The table below contains 16 crystals of two elements. For each of them it gives the degree of spin polarisation near the Fermi level, net spin moment per atom, Fermi velocity and density of states near the Fermi level, which were calculated with r2SCAN using VASP 6.6.1. The geometries were not relaxed with the method used for the values here, but with PBE.

| crystal | structure | degree of spin polarisation (%) | net moment per atom (μB) | mean Fermi velocity (×10⁵ m/s) | DOS within 0.2 eV of the Fermi level (states/eV per atom) |
|---|---|---|---|---|---|
| TiSi2 | fluorite | 31.11 | 0.250 | 5.299 | 0.69 |
| CoGe | CsCl type | 27.13 | 0.455 | 7.726 | 0.28 |
| Mg2Co | CdI2 type | 14.65 | 0.462 | 5.901 | 0.37 |
| CoCu2 | I4/mmm | 60.06 | 0.582 | 4.042 | 0.68 |
| AlCo | R-3m | 55.42 | 0.591 | 3.362 | 0.77 |
| CoCu2 | CdI2 type | 49.27 | 0.597 | 5.246 | 0.56 |
| Ni3Pt | Fm-3m | 71.80 | 0.616 | 3.260 | 1.10 |
| MnAl | P4/mmm | 47.54 | 1.313 | 4.896 | 0.51 |
| CoRh | P3m1 | 27.07 | 1.318 | 3.358 | 1.07 |
| Co2Pd | CdI2 type | 65.42 | 1.357 | 3.804 | 0.83 |
| FeAg | R-3m | 66.97 | 1.491 | 4.189 | 0.79 |
| Co3Ru | P-6m2 | 18.56 | 1.502 | 3.260 | 0.99 |
| CoRu | Cmmm | 29.80 | 1.616 | 4.752 | 0.99 |
| FePt | R-3m | 57.76 | 1.656 | 4.596 | 0.78 |
| FeNi | R-3m | 70.16 | 1.744 | 3.628 | 0.93 |
| FeCo | R-3m | 66.94 | 2.280 | 3.465 | 0.78 |

The Fermi velocity and the density of states near the Fermi level tend to run in opposite directions here: a higher Fermi velocity usually comes with a lower density of states near the Fermi level. Compare CoRu with AlCo. Although CoRu has the higher Fermi velocity (4.752 ×10⁵ m/s, against 3.362 ×10⁵ m/s for AlCo), its density of states near the Fermi level of 0.99 states/eV per atom is higher than the 0.77 states/eV per atom of AlCo.